# Crystals of three elements: density, minimum direct gap and volume per atom

I calculated the density, minimum direct gap and volume per atom of 13 crystals of three elements with PBE. The program used was VASP 6.6.1. The results are collected in the table. The mean atomic mass depends only on the chemical formula. It is therefore not a calculated property.

| crystal | structure | density (g/cm³) | minimum direct gap (eV) | mean atomic mass (u) | volume per atom (Å³) |
|---|---|---|---|---|---|
| SrPbO3 | I4/mcm | 7.4 | 0.2 | 68.6 | 15.4 |
| NiSbO3 | R3 | 6.4 | 0.8 | 45.7 | 11.9 |
| Ba2HfS4 | I4/mmm | 4.9 | 1.0 | 83.1 | 27.9 |
| Ga5AsP4 | Imm2 | 4.3 | 1.2 | 54.7 | 21.4 |
| Be3HgO4 | Amm2 | 6.0 | 1.2 | 36.5 | 10.1 |
| Mg2TeS | R3m | 3.1 | 1.4 | 52.1 | 28.3 |
| GaBiO3 | P6_3/mmc | 7.8 | 1.8 | 65.3 | 14.0 |
| Ti3N2O3 | Cmc2_1 | 3.9 | 1.8 | 27.5 | 11.7 |
| Na3Ag2Cl5 | R-3m | 3.4 | 2.6 | 46.2 | 22.6 |
| Sr3Se2S | P-6m2 | 4.1 | 2.6 | 75.5 | 30.3 |
| Zn3P2O8 | C2/c | 3.6 | 3.4 | 29.7 | 13.8 |
| LaScF6 | P-3m1 | 4.1 | 5.2 | 37.2 | 15.2 |
| Li2BrCl | P4/mmm | 2.8 | 5.5 | 32.3 | 19.0 |

The largest minimum direct gap in the table belongs to Li2BrCl (5.5 eV). The smallest minimum direct gap belongs to SrPbO3 (0.2 eV). When the minimum direct gap is larger, the density is usually lower. Comparing LaScF6 and Mg2TeS shows an exception. The minimum direct gap is larger for LaScF6 (5.2 eV) than for Mg2TeS (1.4 eV). The density, however, is higher for LaScF6 (4.1 g/cm³) than for Mg2TeS (3.1 g/cm³).